**Point defects in crystals that contain silicon and their calculated gap between filled and empty levels and maximum shift of a host atom**

The table below lists the gap between filled and empty levels and maximum shift of a host atom of 8 point defects in crystals that contain silicon, calculated with PBE in Quantum ESPRESSO.

```
crystal    crystal structure                                                                   defect  gap between filled and empty levels (eV)  max. shift of a host atom (Å)
Si14GeSn               P-42m                               Si vacancy (site 3 of 5), cell of 31 atoms                                     0.666                            0.9
Si3Ge3N8                  Pm                                        Ge interstitial, cell of 29 atoms                                     0.698                            0.5
Si                  I4_1/amd  O interstitial, +1% biaxial strain in the (001) plane, cell of 33 atoms                                     0.545                            0.4
Si4GeSnN8                 Pm                        Sn-on-Si antisite (site 3 of 4), cell of 28 atoms                                     2.550                            0.4
Si3N4                   P31c                                         H interstitial, cell of 29 atoms                                     0.000                            0.3
SiGe5N8                   Pm                               Ge vacancy (site 2 of 5), cell of 27 atoms                                     0.000                            0.2
Si5GeN8                   Pm                               Si vacancy (site 3 of 5), cell of 27 atoms                                     0.000                            0.2
Ge2SiN4               P2_1/m                                N vacancy (site 3 of 4), cell of 27 atoms                                     0.000                            0.1
```

On the whole, the gap between filled and empty levels is larger where the maximum shift of a host atom is larger. Compared with the Sn-on-Si antisite in Si4GeSnN8, the Si vacancy in Si14GeSn has the larger maximum shift of a host atom (0.9 Å against 0.4 Å) and nevertheless the smaller gap between filled and empty levels (0.666 eV against 2.550 eV), contrary to the tendency.